Crystals of space group F-43m: lattice parameter a and maximum zone-centre phonon frequency without LO shift

For 14 crystals of space group F-43m, I give the lattice parameter a and maximum zone-centre phonon frequency without LO shift below. These are calculated values, obtained with PBE as implemented in CP2K 2026.2.

```
crystal,a (Å),"max. phonon at Γ, no LO shift (cm⁻¹)"
Li2AuGe,6.244,378
TiAlRuW,6.249,320
LiGaAgPt,6.289,331
LiGaAuPt,6.300,331
LiGaCdPt,6.389,309
TaNbW2,6.464,231
Li2AuSn,6.559,333
TiSiO4,7.949,1045
KLaMgMoO6,7.976,812
SnSiO4,8.187,1037
HfSiO4,8.214,1046
ZrSiO4,8.298,1025
CaSO4,8.589,1070
Hf5SiN8,8.843,823
```

CaSO4 has the highest maximum zone-centre phonon frequency without LO shift here (1070 cm⁻¹), while TaNbW2 has the lowest (231 cm⁻¹). I see a tendency for a larger lattice parameter a to go with a higher maximum zone-centre phonon frequency without LO shift. It is not without exceptions. Compare TaNbW2 with Li2AuGe: TaNbW2 has the larger lattice parameter a (6.464 Å versus 6.244 Å), but a maximum zone-centre phonon frequency without LO shift (231 cm⁻¹) that is lower than that of Li2AuGe (378 cm⁻¹). Mean maximum zone-centre phonon frequency without LO shift: 1006 cm⁻¹ for the 6 crystals that contain oxygen, 382 cm⁻¹ for all others.